Calculated work function, maximum atomic spin moment and surface energy for films that contain manganese

All values in this table were calculated with PBE, using GPAW. It covers the work function, maximum atomic spin moment and surface energy of 12 films that contain manganese.

| crystal | crystal structure | film | work function (eV) | max. spin moment of an atom (μB) | surface energy (J/m²) |
|---|---|---|---|---|---|
| MnO(110) | rock salt | 9.4 Å | 3.46 | 4.255 | 1.073 |
| MnFeO2(001) | I4_1/amd | 8.9 Å | 3.33 | 4.151 | 0.416 |
| MnCdTe2(10-10) | P-3m1 | 11.0 Å | 4.82 | 4.110 | 0.278 |
| Mn2NiAg(110) | P4/mmm | 4.1 Å | 4.16 | 3.799 | 1.357 |
| MnFeNi2(110) | Pmmm | 6.3 Å | 4.62 | 3.626 | 1.906 |
| MnZn2Cu(110) | P4/mmm | 7.7 Å | 4.31 | 3.473 | 1.388 |
| MnSb(11-20) | NiAs type | 8.2 Å | 4.33 | 3.398 | 0.905 |
| MnGa(110) | P4/mmm | 7.7 Å | 4.47 | 2.994 | 1.431 |
| Mn2Al5(100) | P4/mbm | 13.2 Å | 4.13 | 2.757 | 1.645 |
| MnFe2Co2(001) | C2/m | 4.5 Å | 4.20 | 2.749 | 2.555 |
| MnFe6(100) | C2/m | 4.4 Å | 4.20 | 2.690 | 2.662 |
| MnB(001) | Pnma | 8.2 Å | 4.81 | 2.329 | 3.236 |

The maximum atomic spin moment ranged from 2.329 μB for MnB(001) to 4.255 μB for MnO(110). In most cases, the crystals with the larger maximum atomic spin moment showed the lower surface energy. The trend did not hold for MnO(110) compared with MnCdTe2(10-10). Although MnO(110) had the larger maximum atomic spin moment (4.255 μB versus 4.110 μB), its surface energy (1.073 J/m²) was higher than that of MnCdTe2(10-10) (0.278 J/m²). The tendency likewise did not hold for Mn2NiAg(110) and MnSb(11-20). The maximum atomic spin moment of Mn2NiAg(110) was larger at 3.799 μB, compared with 3.398 μB for MnSb(11-20), while its surface energy was higher, at 1.357 J/m² compared with 0.905 J/m².